**Values of density, formation energy and volume per atom for crystals that contain germanium**

With PBEsol in VASP, the density, formation energy and volume per atom were calculated for 8 crystals that contain germanium, and the table collects the results.

| crystal | density (g/cm³) | formation energy (eV/atom) | volume per atom (Å³) |
|---|---|---|---|
| Co8SiGe3 (Pmm2) | 9.11 | -0.24 | 10.900 |
| Ti3WSi2Ge2 (Pm) | 7.30 | -0.41 | 15.042 |
| BeGeSb2 (P3m1) | 5.40 | 0.12 | 25.000 |
| NiMoGe4 (R-3m) | 7.58 | 0.02 | 16.244 |
| Hf3Ge3N8 (R-3m) | 8.85 | -0.84 | 11.602 |
| Si6Ge5Sn5 (Cm) | 4.68 | 0.13 | 24.960 |
| Hf2SiGe (Pmmm) | 10.77 | -0.53 | 17.647 |
| PdSiGe (P4/nmm) | 7.15 | 0.00 | 16.038 |

Crystals with a higher density tend to have a lower formation energy. A counterexample is Co8SiGe3, whose density of 9.11 g/cm³ is higher than the 7.30 g/cm³ of Ti3WSi2Ge2, while its formation energy, -0.24 eV/atom, is higher than the -0.41 eV/atom found for Ti3WSi2Ge2. The density ranges from 4.68 g/cm³ for Si6Ge5Sn5 to 10.77 g/cm³ for Hf2SiGe.